Computed defect formation energy and maximum shift of a host atom of point defects in crystals that contain arsenic

Below are 13 point defects in crystals that contain arsenic with their defect formation energy and maximum shift of a host atom. Each value was calculated in the unnamed plane-wave code with PBEsol.

| crystal | crystal structure | defect | defect formation energy (eV) | max. shift of a host atom (Å) |
|---|---|---|---|---|
| TaNbAsP | Imm2 | As-on-P antisite, cell of 36 atoms | 0.787 | 0.05 |
| Sn4As3 | R-3m | Sn vacancy (3-fold site), cell of 27 atoms | 1.093 | 0.30 |
| CuAsS | Pnma | S interstitial, cell of 25 atoms | 1.241 | 1.07 |
| Ta2As3P | Cm | N interstitial, cell of 37 atoms | 1.609 | 0.39 |
| RbCd4As3 | R-3m | Cd vacancy (3-fold site), cell of 31 atoms | 1.843 | 0.26 |
| AlIn6As7 | I-4m2 | As vacancy (site 2 of 4), cell of 27 atoms | 2.091 | 0.99 |
| AlGa10InAs2P10 | P1 | As interstitial, cell of 25 atoms | 2.451 | 1.05 |
| Ga3As2P | Imm2 | P-on-Ga antisite (next to 3 As and 1 P), cell of 30 atoms | 2.504 | 0.08 |
| Ga3InAs4 | P-43m | As interstitial, cell of 33 atoms | 2.818 | 1.33 |
| Ga7As3P4 | R3 | P interstitial, cell of 43 atoms | 3.252 | 1.01 |
| In6As5P | Cm | In vacancy (site 5 of 6), cell of 35 atoms | 3.302 | 0.43 |
| Al5GaAs2P4 | P3m1 | Al-on-As antisite (next to 4 Al), cell of 36 atoms | 3.683 | 0.22 |
| Ti4As3 | I-43d | As interstitial, cell of 29 atoms | 4.736 | 0.80 |

The largest maximum shift of a host atom belongs to the As interstitial in Ga3InAs4 (1.33 Å). The smallest maximum shift of a host atom belongs to the As-on-P antisite in TaNbAsP (0.05 Å). In this table, the maximum shift of a host atom says little about the defect formation energy. Mean maximum shift of a host atom: 0.95 Å for the 4 crystals that contain indium, 0.46 Å for the others.

Only neutral defects are included. The energies assume exchange of atoms with the pure elements.